# Table of lattice parameter c and mean nearest-neighbour distance for crystals of space group R-3m that contain sulfur

Here are 11 crystals of space group R-3m that contain sulfur. The lattice parameter c and mean nearest-neighbour distance in each row come from PW91 calculations run in GPAW.

| crystal | c (Å) | mean nearest-neighbour distance (Å) |
|---|---|---|
| Sn2TeS | 21.073 | 3.00 |
| TlBiS2 | 22.216 | 2.95 |
| KBiS2 | 22.305 | 2.96 |
| ZnPbS2 | 19.551 | 2.70 |
| BaMgS2 | 20.303 | 2.84 |
| CaMgS2 | 18.933 | 2.70 |
| NaBiS2 | 20.442 | 2.88 |
| NaCrS2 | 19.441 | 2.54 |
| SrMgS2 | 19.553 | 2.77 |
| Pb2TeS | 21.713 | 3.08 |
| AgBiS2 | 19.061 | 2.81 |

The lattice parameter c ranges from 18.933 Å for CaMgS2 up to 22.305 Å for KBiS2. Crystals with a larger mean nearest-neighbour distance mostly have a larger lattice parameter c too. Compare Sn2TeS and TlBiS2. The mean nearest-neighbour distance of Sn2TeS is larger, 3.00 Å against 2.95 Å, but its lattice parameter c is smaller: 21.073 Å against 22.216 Å. Another pair that does not fit is Pb2TeS and KBiS2. With 3.08 Å against 2.96 Å, Pb2TeS has the larger mean nearest-neighbour distance. Its lattice parameter c, however, is smaller: 21.713 Å for Pb2TeS against 22.305 Å for KBiS2. Swapping one element for the next one down its group raises the lattice parameter c each time: CaMgS2 18.933 Å, SrMgS2 19.553 Å, BaMgS2 20.303 Å. Of the crystals here, 3 contain magnesium. The lattice parameter c averages 19.596 Å among them and 20.725 Å among the rest.